The table lists the substitution energy and density of states near the Fermi level of 10 arsenic-doped crystals. All values were calculated with PBE+D3(BJ) in GPAW.

```
crystal      crystal structure                      defect  substitution energy (eV)  DOS within 0.4 eV of the Fermi level (states/eV per atom)
TaNbSe2S2                 P3m1  As-doped, cell of 24 atoms                       2.1                                                       0.60
Nb2Se3S                   P3m1  As-doped, cell of 24 atoms                       2.0                                                       0.66
Sc2CuSeS3                P-6m2  As-doped, cell of 28 atoms                       1.8                                                       0.40
TaSe2                 P6_3/mmc  As-doped, cell of 24 atoms                       1.7                                                       0.66
VSeS                    P6_3mc  As-doped, cell of 24 atoms                       1.5                                                       0.65
TiPtSe4                  P-3m1  As-doped, cell of 24 atoms                       1.2                                                       0.27
In2Te3                    R-3m  As-doped, cell of 35 atoms                       0.8                                                       0.37
NbWTeSe3                    Pm  As-doped, cell of 24 atoms                       0.8                                                       0.53
Pt4Te3Se5                 P3m1  As-doped, cell of 36 atoms                       0.2                                                       0.33
Pt4Te3Se3S2               P3m1  As-doped, cell of 36 atoms                      -0.1                                                       0.30
```

Averaged over the 3 crystals that contain platinum, the density of states near the Fermi level is 0.30 states/eV per atom. Averaged over the others, it is 0.55 states/eV per atom. On the whole, the substitution energy is higher in crystals whose density of states near the Fermi level is higher. The trend is not without exceptions. As-doped TaSe2 is an exception. Its density of states near the Fermi level is higher than that of As-doped TaNbSe2S2 (0.66 states/eV per atom against 0.60 states/eV per atom). Yet its substitution energy, 1.7 eV, is lower than that of As-doped TaNbSe2S2, 2.1 eV. As-doped VSeS and As-doped Sc2CuSeS3 form a further exception. Density of states near the Fermi level: 0.65 states/eV per atom for As-doped VSeS, 0.40 states/eV per atom for As-doped Sc2CuSeS3. So the higher density of states near the Fermi level belongs to As-doped VSeS. Substitution energy: 1.5 eV for As-doped VSeS, 1.8 eV for As-doped Sc2CuSeS3. Against the tendency, the substitution energy of As-doped VSeS is lower. The defect energies are for neutral defects, with atoms exchanged with the pure elements.